This exercise uses 7 films that contain oxygen. Their electron affinity, minimum direct gap and ionisation energy come from calculations with HSE06+D3(BJ) in VASP. Before these calculations, the structures had been relaxed with PBE.

```
crystal            crystal structure    film  electron affinity (eV)  minimum direct gap (eV)  ionisation energy (eV)
K2Si2Pb2O7(10-10)                P-3   9.9 Å                     1.1                    4.367                    5.34
Mg3ZnO4(010)                    C2/m   7.6 Å                     2.9                    2.740                    5.65
MgPbO2(100)                   P4/nmm   9.6 Å                     3.3                    2.347                    5.69
MgO(001)                   rock salt  17.0 Å                     1.4                    4.962                    6.38
MgZnO2(11-20)                   P3m1   6.6 Å                     3.1                    3.824                    6.95
LaBO3(010)                    P2_1/m   5.1 Å                     2.4                    5.312                    7.64
Al2O3(100)                      C2/m  17.4 Å                     2.2                    6.152                    8.13
```

There is a trend. A higher ionisation energy tends to go with a larger minimum direct gap. The trend fails for MgPbO2(100) and K2Si2Pb2O7(10-10). Their ionisation energy values are 5.69 eV and 5.34 eV. Their minimum direct gap values are 2.347 eV and 4.367 eV. The minimum direct gap of MgPbO2(100) is smaller, although its ionisation energy is higher.